**A look at distance to the site's neighbours, change in volume per atom and substitution energy in bismuth-doped crystals that contain tin**

Collected below are 14 bismuth-doped crystals that contain tin and their distance to the site's neighbours, change in volume per atom and substitution energy, each value the result of a PET-OMAD-S calculation in UPET.

| crystal | crystal structure | defect | mean distance to neighbours (Å) | change in volume (%) | substitution energy (eV) |
|---|---|---|---|---|---|
| SnPbSe2 | P1 | Bi-doped, cell of 24 atoms | 2.975 | -0.1 | 0.6 |
| La2SnS5 | Pbam | Bi-doped, cell of 32 atoms | 2.766 | 0.4 | 0.7 |
| Ti2Sn | P6_3/mmc | Bi-doped, cell of 36 atoms | 2.934 | 0.5 | 0.7 |
| Cu3Sn | P6_3/mmc | Bi-doped, cell of 24 atoms | 2.823 | 2.1 | 0.8 |
| Si4Ge3Sn | R3m | Bi-doped, cell of 32 atoms | 2.664 | 0.9 | 0.9 |
| Ge11Sn | P3m1 | Bi-doped, cell of 48 atoms | 2.712 | 1.8 | 1.0 |
| Si6SnC | R3m | Bi-doped, cell of 32 atoms | 2.548 | 0.8 | 1.0 |
| Si5Ge6Sn | Pmm2 | Bi-doped, cell of 24 atoms | 2.757 | 3.1 | 1.1 |
| MgSnAsP | I2_12_12_1 | Bi-doped, cell of 32 atoms | 2.697 | 1.1 | 1.2 |
| SnPb3Te3Se | P4/mmm | Bi-doped, cell of 32 atoms | 3.183 | 0.9 | 1.3 |
| Cu2ZnSnSe4 | I-42m | Bi-doped, cell of 32 atoms | 2.683 | 1.7 | 1.6 |
| Rh3Sn2S2 | R-3m | Bi-doped, cell of 28 atoms | 2.654 | 2.1 | 1.7 |
| Ge3Sn3N8 | Imm2 | Bi-doped, cell of 28 atoms | 2.199 | 4.2 | 1.9 |
| Ba2TaSnO6 | P4/mmm | Bi-doped, cell of 40 atoms | 2.269 | 2.7 | 3.7 |

Bi-doped SnPb3Te3Se tops the list for distance to the site's neighbours with 3.183 Å, while Bi-doped Ge3Sn3N8 comes last with 2.199 Å. By and large, the higher the substitution energy, the smaller the distance to the site's neighbours. Bi-doped SnPb3Te3Se and Bi-doped Si4Ge3Sn go against this tendency. Bi-doped SnPb3Te3Se has the higher substitution energy (1.3 eV against 0.9 eV), yet its distance to the site's neighbours is larger than that of Bi-doped Si4Ge3Sn: 3.183 Å compared with 2.664 Å. For distance to the site's neighbours, the 3 crystals that contain selenium average 2.947 Å, against 2.638 Å for the others. In these figures, the defects carry no charge, and atoms are exchanged with the pure elements.